**Volume per atom and density of crystals that contain oxygen**

Below are the volume per atom and density of 12 crystals that contain oxygen. All values were calculated with PBE using VASP.

```
crystal                    volume per atom (Å³)  density (g/cm³)
RbGaAsO4 (F-43m)                           21.8              3.2
LiHf2O2 (P4/mmm)                           15.9              8.3
LaO4 (P6/mmm)                              11.9              5.7
Al6O (P-31m)                               14.8              2.8
SrZrO3 (cubic perovskite)                  14.5              5.2
Nb2SiO3 (P-6m2)                            20.7              3.5
SrTi2O4 (R-3m)                             12.2              4.8
CeO2 (R3m)                                 13.6              7.0
HfO2 (P4_2/mnm)                            12.7              9.2
Sc2HfO2 (P-3m1)                            14.2              7.0
Sr4HfO (F-43m)                             39.5              3.8
MgO (I-4m2)                                12.2              2.7
```

The density is highest for HfO2 and lowest for MgO, with values of 9.2 g/cm³ and 2.7 g/cm³. Knowing the density of a crystal in this table tells us little about its volume per atom. To get a density in g/cm³, take the mean atomic mass in u, divide it by the volume per atom in Å³, and multiply the result by 1.6605.